# Table of substitution energy and distance to the site's neighbours for magnesium-doped crystals

The table lists substitution energy and distance to the site's neighbours for 11 magnesium-doped crystals, calculated with PET-OMat-S in UPET 0.3.1.

<table>
<tr><th>crystal</th><th>crystal structure</th><th>defect</th><th>substitution energy (eV)</th><th>mean distance to neighbours (Å)</th></tr>
<tr><td>InBi2SbTe4S2</td><td>–</td><td>Mg-doped, sheet, cell of 20 atoms</td><td>−1.01</td><td>2.931</td></tr>
<tr><td>NbCoTe2</td><td>–</td><td>Mg-doped, sheet, cell of 32 atoms</td><td>0.09</td><td>2.896</td></tr>
<tr><td>ZnAl2</td><td>P-3m1</td><td>Mg-doped, −3% biaxial strain in the (0001) plane, cell of 27 atoms</td><td>0.01</td><td>2.847</td></tr>
<tr><td>InAuSb2</td><td>R3m</td><td>Mg-doped, cell of 28 atoms</td><td>0.23</td><td>2.835</td></tr>
<tr><td>K3Au3Sb2</td><td>R-3m</td><td>Mg-doped, cell of 32 atoms</td><td>−0.02</td><td>2.792</td></tr>
<tr><td>ZnCu</td><td>R-3m</td><td>Mg-doped, cell of 32 atoms</td><td>0.07</td><td>2.687</td></tr>
<tr><td>Ni4As3Se5</td><td>R3</td><td>Mg-doped, cell of 24 atoms</td><td>−0.02</td><td>2.642</td></tr>
<tr><td>Si9Ge</td><td>R3m</td><td>Mg-doped, cell of 40 atoms</td><td>2.07</td><td>2.566</td></tr>
<tr><td>Al7As4P3</td><td>C2</td><td>Mg-doped, cell of 28 atoms</td><td>0.70</td><td>2.564</td></tr>
<tr><td>GaCuSe2</td><td>I-42d</td><td>Mg-doped, −1.6% biaxial strain in the (001) plane, cell of 32 atoms</td><td>−0.97</td><td>2.544</td></tr>
<tr><td>Ga2In2AsN3</td><td>R3m</td><td>Mg-doped, cell of 32 atoms</td><td>−1.61</td><td>2.126</td></tr>
</table>

Distance to the site's neighbours and substitution energy do not follow each other in any evident way here. The distance to the site's neighbours is almost equal for Mg-doped Al7As4P3 (2.564 Å) and Mg-doped GaCuSe2 (2.544 Å). The substitution energy, however, differs clearly: 0.70 eV against −0.97 eV.